**Results table: minimum direct gap and electron affinity of single layers that contain sulfur**

For 10 single layers that contain sulfur, the minimum direct gap and electron affinity were calculated in VASP at the rev-vdW-DF2 level and are listed below. The crystal structures had been relaxed with PBE+D3(BJ) before these calculations.

```
crystal	minimum direct gap (eV)	electron affinity (eV)
Sb2S3	1.0	5.275
ZrSnS4	0.9	6.447
Bi2S3	1.5	5.473
MoSeS	1.7	4.099
MoS2	1.8	4.342
ZrS2	1.7	5.473
SnS2	1.8	5.410
WS2	1.9	3.981
GaS	2.6	3.985
Hf3TiS8	0.6	5.767
```

Crystals with a larger electron affinity mostly have a smaller minimum direct gap, though not in every case. Compare ZrS2 with Sb2S3. The electron affinity of ZrS2 is larger (5.473 eV against 5.275 eV), yet its minimum direct gap (1.7 eV) is larger than that of Sb2S3 (1.0 eV). Minimum direct gap ranges from 0.6 eV for Hf3TiS8 up to 2.6 eV for GaS.